Computed band gaps for a set of crystals that contain oxygen

This memo collects calculated band gaps for 13 crystals that contain oxygen. The calculations were run with AM05 in Quantum ESPRESSO. Structural relaxation was done in advance with PBE, and these calculations start from the relaxed structures. No calculation was needed for the mean atomic mass, since it follows from the formula. The band gaps from AM05 are usually below the measured values.

```
crystal	band gap (eV)	mean atomic mass (u)
TiSiO4 (P-6m2)	3.839	23.3
HfO2 (rutile)	3.919	70.2
ZrO2 (P4_2/nmc)	3.957	41.1
Ba2ScNbO6 (P4/mmm)	0.515	50.9
NiCu2O3 (P4_2/mmc)	0.000	39.0
Sr2CaTi2O7 (I4mm)	1.835	35.3
LuScTaNbO8 (P2)	3.693	51.8
VO2 (P4_2/mnm)	0.000	27.6
ScNbPb2O6 (Pmm2)	2.351	64.8
La2GePbO6 (I4/m)	1.613	65.4
HfNbO4 (P-4m2)	0.000	55.9
Fe3Au3O8 (R32)	0.000	63.3
Lu2ScAlO6 (R3)	4.733	51.8
```

Ba2ScNbO6 and LuScTaNbO8 have nearly the same mean atomic mass (50.9 u and 51.8 u), yet their values of band gap differ clearly: 0.515 eV and 3.693 eV. Knowing the mean atomic mass of a crystal in this table says little about its band gap.